The ionisation energy, minimum direct gap and electron affinity of 7 films with (110) faces that contain nitrogen are listed in the table below. All values were calculated with HSE06 in VASP 6.6.1. The crystal structures had previously been relaxed with r2SCAN.

| crystal | crystal structure | film | ionisation energy (eV) | minimum direct gap (eV) | electron affinity (eV) |
|---|---|---|---|---|---|
| AlN(110) | zinc blende | 15.5 Å | 6.49 | 4.23 | 2.45 |
| InN(110) | zinc blende | 10.6 Å | 5.79 | 1.09 | 4.73 |
| Al7As5N2(110) | – | 14 Å, N at the surface | 5.05 | 0.55 | 4.50 |
| ScAlN2(110) | P4/mmm | 10.7 Å | 4.26 | 2.51 | 1.74 |
| YScInN3(110) | I4mm | 7.0 Å | 4.25 | 1.78 | 2.47 |
| ScInN2(110) | P4/mmm | 6.8 Å | 4.13 | 1.34 | 3.58 |
| NbN(110) | I4_1md | 5.1 Å | 3.10 | 0.67 | 2.49 |

Across the table, a larger minimum direct gap mostly coincides with a smaller electron affinity. One deviation is seen for AlN(110) compared with ScAlN2(110): the minimum direct gap is larger for AlN(110) (4.23 eV) than for ScAlN2(110) (2.51 eV), whereas the electron affinity of AlN(110) (2.45 eV) is larger than that of ScAlN2(110) (1.74 eV).